**Comparing point defects in crystals that contain zinc by maximum gap near the Fermi level and outward shift of the neighbours**

The table below lists the maximum gap near the Fermi level and outward shift of the neighbours of 16 point defects in crystals that contain zinc. All values were calculated with r2SCAN in the unnamed plane-wave code.

```
crystal,crystal structure,defect,max. gap near the Fermi level (eV),mean outward shift of neighbours (Å)
Zn5Cd5Te8S2,Cm,"Cd vacancy (site 4 of 5), cell of 39 atoms",0.74,-0.21
BaZnAsF,P4/nmm,"As vacancy, cell of 31 atoms",0.84,-0.15
Zn3Hg3Te2Se3S,P31m,"Se vacancy, cell of 35 atoms",0.99,-0.27
Zn4SeS3,Amm2,"Zn vacancy (next to 2 S and 2 Se), cell of 47 atoms",2.28,-0.13
Zn3AlInO6,R3m,"O vacancy (site 6 of 6), cell of 32 atoms",1.50,-0.12
MgZn4O5,I-4,"Mg-on-Zn antisite, cell of 40 atoms",1.80,-0.01
MgZnO2,P3m1,"O vacancy (next to 1 Mg and 3 Zn), cell of 31 atoms",2.04,-0.10
ScZn3AlO6,R3m,"Al-on-Zn antisite (site 2 of 3), cell of 33 atoms",2.64,-0.17
ZnGaAgSe3,Cm,"Zn-on-Ga antisite, cell of 36 atoms",0.70,0.02
Zn7TeSe2S4,R3m,"S vacancy (site 3 of 4), cell of 41 atoms",0.47,-0.20
Mg2ZnCdO4,Cm,"Mg-on-Cd antisite, cell of 32 atoms",1.83,-0.18
Zn2TeSe,P-4m2,"Te vacancy, cell of 31 atoms",1.78,-0.13
Zn2Cd3Se2S3,R3m,"Se vacancy (next to 3 Cd and 1 Zn), cell of 29 atoms",1.52,-0.36
ZnSnP2,P-4m2,"P-on-Zn antisite, cell of 32 atoms",0.51,0.03
Zn3Hg2S5,R3m,"S vacancy (site 3 of 5), cell of 29 atoms",0.87,-0.18
ZnHg2Te3,Cm,"Zn vacancy (site 2 of 2), cell of 23 atoms",0.33,-0.13
```

- The largest maximum gap near the Fermi level in the table belongs to the Al-on-Zn antisite in ScZn3AlO6 (2.64 eV), and the smallest to the Zn vacancy in ZnHg2Te3 (0.33 eV).
- For these crystals, the outward shift of the neighbours does not follow the maximum gap near the Fermi level in any clear way.
- If only the 5 crystals that contain oxygen are considered, the mean maximum gap near the Fermi level is 1.96 eV. The remaining crystals give a mean of 1.00 eV.